## Calculated transverse speed of sound, Poisson's ratio, volume per atom and Young's modulus for crystals of space group Pm

I calculated the transverse speed of sound, Poisson's ratio, volume per atom and Young's modulus of 13 crystals of space group Pm with MACE-MPA-0. The program used was MACE 0.3.16. The results are collected in the table.

```
crystal      transverse speed of sound (km/s)  Poisson's ratio  volume per atom (Å³)  Young's modulus (GPa)
TiAl3N4                                  4.90           0.2842                  11.0                 214.47
Co3NiSiGe                                3.15           0.3233                  11.1                 219.54
MnFeCoNi2                                3.14           0.2653                  11.4                 207.82
Ta3Nb3C4N2                               2.73           0.3691                  12.0                 210.55
NiPdRu2Si4                               3.46           0.2831                  13.7                 223.88
Mg3ZnCd2O6                               2.68           0.3469                  13.7                  89.23
Si2GeSn3N8                               3.10           0.3337                  13.8                 129.48
ZrNi3Si3Ge                               2.67           0.3571                  14.3                 119.38
Ti7CoSi8                                 4.16           0.2761                  14.3                 198.26
TiPt2IrSi4                               2.52           0.3234                  15.1                 171.58
Ni3CuAg2Sn2                              1.81           0.3690                  15.2                  85.18
AlGa3P2N2                                3.19           0.2788                  15.5                 113.47
In4As3P                                  2.16           0.3135                  28.9                  62.73
```

In most cases, a larger volume per atom goes with a lower Young's modulus. One exception can be seen when TiPt2IrSi4 is compared with Mg3ZnCd2O6. TiPt2IrSi4 has the larger volume per atom, 15.1 Å³ against 13.7 Å³. But its Young's modulus is higher, 171.58 GPa against 89.23 GPa.